This section collects mean nearest-neighbour distance and surface energy for 10 films that contain oxygen. All values are my own MACE-MPA-0+D3(BJ) results from MACE 0.3.16.

\begin{tabular}{lrrrr}
\hline
crystal & crystal structure & film & mean nearest-neighbour distance (Å) & surface energy (J/m²) \\
\hline
Bi2SeO2(101) & I4/mmm & 7.5 Å & 2.350 & 0.692 \\
BaBiBrO2(100) & I4mm & 6.1 Å & 2.453 & 0.901 \\
Nb2O5(010) & Pmmn & 12.9 Å & 1.887 & 0.908 \\
Y2O3(0001) & P-3m1 & 5.8 Å & 2.290 & 1.042 \\
GeSnO4(110) & I4\_1md & 4.6 Å & 1.884 & 1.180 \\
LaGaO3(11-20) & R-3c & 11.1 Å & 2.037 & 1.362 \\
LaLuO3(001) & Pnma & 8.7 Å & 2.191 & 1.454 \\
SnO2(100) & rutile & 12.1 Å & 2.056 & 1.479 \\
La2Si3N4O3(100) & P-42\_1m & 3.9 Å & 1.808 & 1.834 \\
GeO2(001) & rutile & 4.3 Å & 1.808 & 2.299 \\
\hline
\end{tabular}

I see a general tendency for the surface energy to decrease as the mean nearest-neighbour distance increases. LaLuO3(001) goes against this. Its mean nearest-neighbour distance is larger than that of Nb2O5(010) (2.191 Å against 1.887 Å), yet its surface energy is higher (1.454 J/m² against 0.908 J/m²). Of all entries, GeO2(001) shows the highest surface energy (2.299 J/m²) and Bi2SeO2(101) the lowest (0.692 J/m²).